Results for crystals that contain antimony: estimated Vickers hardness and density

Each row gives estimated Vickers hardness and density for one of 6 crystals that contain antimony. The values come from PBE calculations in VASP.

```
crystal,estimated Vickers hardness (GPa),density (g/cm³)
Al2In2SbAsP2 (Pmm2),5,4.273
Ga4SbAs2P (P-42m),6,4.927
AlIn2SbAs2 (I-4m2),4,4.961
AlGa2InSb4 (Cm),4,5.042
AlGa3InSb5 (R3m),4,5.083
InSb (wurtzite),3,5.380
```

A higher estimated Vickers hardness tends to go with a lower density. This is a tendency, not a strict rule. An exception: Ga4SbAs2P has a higher estimated Vickers hardness than Al2In2SbAsP2 (6 GPa against 5 GPa), yet its density of 4.927 g/cm³ is higher than the 4.273 g/cm³ of Al2In2SbAsP2. For InSb the density is 5.380 g/cm³, the highest value here. For Al2In2SbAsP2 it is 4.273 g/cm³, the lowest value.

PBE usually gives volumes slightly larger than measured, and so densities slightly too low.